Computed defect formation energy and maximum gap near the Fermi level of some point defects in crystals that contain lutetium

Here we compare 8 point defects in crystals that contain lutetium by their defect formation energy and maximum gap near the Fermi level. The values are not measured but calculated, with r2SCAN in GPAW.

```
crystal     crystal structure                                                     defect  defect formation energy (eV)  max. gap near the Fermi level (eV)
LuAl3O6                    R3                 Al vacancy (site 2 of 3), cell of 39 atoms                        12.353                               5.396
LuY2ScO6                   R3           Sc-on-Y antisite (site 1 of 2), cell of 30 atoms                         0.359                               4.726
LuYTa2O8                   C2                           H interstitial, cell of 25 atoms                         2.252                               3.686
LuYCl6                    P-6  Cl vacancy (next to 8 Cl, 2 Lu and 1 Y), cell of 23 atoms                         4.306                               3.555
LuScTa2O8                  C2                          Lu interstitial, cell of 25 atoms                         3.476                               2.936
LuNbO4                   P2/c                               Nb vacancy, cell of 23 atoms                        17.579                               1.958
LuHS                   P4/nmm                                S vacancy, cell of 23 atoms                         4.243                               1.051
LuScNi2Sb2                R3m                               Lu vacancy, cell of 23 atoms                         4.033                               0.336
```

No crystal in the table exceeds the Al vacancy in LuAl3O6 in maximum gap near the Fermi level, which reaches 5.396 eV there, and none falls below the Lu vacancy in LuScNi2Sb2, at 0.336 eV. Ordering the crystals by maximum gap near the Fermi level does not bring any evident order to their defect formation energy. Among the crystals listed, 5 contain oxygen. Their maximum gap near the Fermi level averages 3.740 eV, compared with 1.647 eV for the others.

The defect energies are for neutral defects, with atoms exchanged with the pure elements.